For 10 crystals that contain sulfur, I calculated the net spin moment per atom and band gap with LDA, using CP2K 2026.2. The values are collected below. The geometries used here come from an earlier relaxation with PBE. The mean atomic mass requires no calculation beyond the formula itself.

```
crystal	net moment per atom (μB)	band gap (eV)	mean atomic mass (u)
MnSO4 (Cmcm)	0.83	1.5	25.17
La4MnS6O (P6_3mc)	0.42	1.3	68.24
KCrP2S7 (C2)	0.27	1.0	34.31
MnCdS2 (C2/m)	0.00	0.6	57.87
CrAgS2 (R3m)	0.75	0.5	56.00
MnZnS2 (P3m1)	1.25	0.3	46.11
MnZnSeS (P3m1)	1.25	0.2	57.84
KMnP2S7 (C2)	0.36	0.0	34.58
MnS2 (Pa-3)	0.34	0.0	39.69
ZnNiSeS (Cm)	0.00	0.0	58.78
```

Within this table, knowing the net spin moment per atom of a crystal tells one little about its band gap. Of the crystals listed, 3 contain zinc. Their mean band gap is 0.2 eV, while the others have a mean of 0.7 eV.